Here I collect 15 crystals that contain aluminium together with their formation energy, longitudinal speed of sound and bulk modulus. All values come from my own MACE-MPA-0 calculations in MACE 0.3.16.

```
crystal      structure  formation energy (eV/atom)  longitudinal speed of sound (km/s)  bulk modulus (GPa)
AlBSbAs             Pm                       0.124                                 4.9                74.8
Hf2NbAl3C6          C2                      -0.166                                 6.7               193.4
AlGa3Sb3As          Cm                      -0.201                                 4.2                50.8
Al4Sb3P          P-43m                      -0.236                                 5.0                58.1
Zr6AlGaCo          P-6                      -0.390                                 5.1               108.5
LiAl2Co        Heusler                      -0.396                                 7.0               104.7
Al3In3AsP5        Pmm2                      -0.411                                 5.9                81.7
Al3In2As2P3         Cm                      -0.422                                 5.7                77.5
Al7CoCu4Ir4       Cmm2                      -0.539                                 5.3               180.2
Al8CoNi4Pt        P2/m                      -0.641                                 6.4               145.1
Sc3AlGaInN6         Cm                      -1.091                                 8.0               196.4
ScNb2AlO8         C222                      -2.994                                 7.1               147.5
ZrAl2O5           Cmcm                      -3.237                                 7.9               153.2
GdAlO3            C2/m                      -3.366                                 6.2               139.8
Sc3AlO6            R-3                      -3.498                                 8.7               178.7
```

If we sort the table by bulk modulus, AlGa3Sb3As comes at one end with 50.8 GPa and Sc3AlGaInN6 at the other with 196.4 GPa. As a rough rule, the higher the bulk modulus, the higher the longitudinal speed of sound, with some exceptions. Not every pair fits. For Al7CoCu4Ir4 and LiAl2Co the bulk modulus is 180.2 GPa and 104.7 GPa, the longitudinal speed of sound 5.3 km/s and 7.0 km/s, so Al7CoCu4Ir4 has the lower longitudinal speed of sound in spite of its higher bulk modulus. Likewise, Hf2NbAl3C6 has a higher bulk modulus than ZrAl2O5, at 193.4 GPa compared with 153.2 GPa, while its longitudinal speed of sound, 6.7 km/s, is lower than that of ZrAl2O5, which is 7.9 km/s. Al7CoCu4Ir4 and Sc3AlO6 have nearly the same bulk modulus (180.2 GPa and 178.7 GPa), but their longitudinal speed of sound differs clearly: 5.3 km/s against 8.7 km/s.